**Table of maximum gap near the Fermi level and distance to the site's neighbours for point defects in crystals that contain phosphorus**

Listed below are 8 point defects in crystals that contain phosphorus. For each, the maximum gap near the Fermi level and distance to the site's neighbours were obtained by calculation with r2SCAN in VASP.

| crystal | crystal structure | defect | max. gap near the Fermi level (eV) | mean distance to neighbours (Å) |
|---|---|---|---|---|
| TiPN3 | Amm2 | Fe-doped, cell of 30 atoms | 0.439 | 1.951 |
| In2AsP | P3m1 | Cd-doped, cell of 36 atoms | 0.562 | 2.597 |
| Al2GaIn2P5 | R3m | S-doped, cell of 30 atoms | 1.089 | 2.493 |
| ZnSnP2 | I-42d | Cu-doped, cell of 32 atoms | 1.092 | 2.289 |
| AlInP2 | P-4m2 | Si-doped, cell of 32 atoms | 1.369 | 2.318 |
| GaP | zinc blende | Sn-doped, cell of 32 atoms | 1.719 | 2.522 |
| GaAlP2 | P-4m2 | Zn-doped, cell of 32 atoms | 1.871 | 2.362 |
| AlPS4 | I-4 | 20% Ge | 2.699 | 2.211 |

Within this table, the maximum gap near the Fermi level and the distance to the site's neighbours show no clear relation. The largest distance to the site's neighbours in the table belongs to Cd-doped In2AsP, with 2.597 Å, and the smallest to Fe-doped TiPN3, with 1.951 Å.